Below are the electronic permittivity, mean nearest-neighbour distance, static permittivity and birefringence of 6 crystals that contain oxygen, all computed with r2SCAN using the unnamed code.

```
crystal     structure  electronic relative permittivity  mean nearest-neighbour distance (Å)  static relative permittivity  birefringence, extraordinary less ordinary index
SrAl2Ge2O8        P-3                             2.632                                 1.80                           6.8                                             0.001
ThGeO4         I4_1/a                             4.111                                 1.87                          18.8                                             0.000
Mg2SnO4        spinel                             3.510                                 2.00                           9.2                                             0.000
ZrHfO4         P4/mmm                             5.117                                 2.19                          37.3                                             0.000
Zn4SiSnO8       F-43m                             4.087                                 1.88                          14.3                                             0.000
ThHf2O6         P-31m                             4.182                                 2.11                          22.6                                            -0.105
```

Crystals with a larger mean nearest-neighbour distance mostly have a higher static permittivity as well. Mg2SnO4 goes against this: its mean nearest-neighbour distance is larger than that of ThGeO4 (2.00 Å against 1.87 Å), yet its static permittivity is lower (9.2 against 18.8). The mean nearest-neighbour distance ranges from 1.80 Å for SrAl2Ge2O8 to 2.19 Å for ZrHfO4.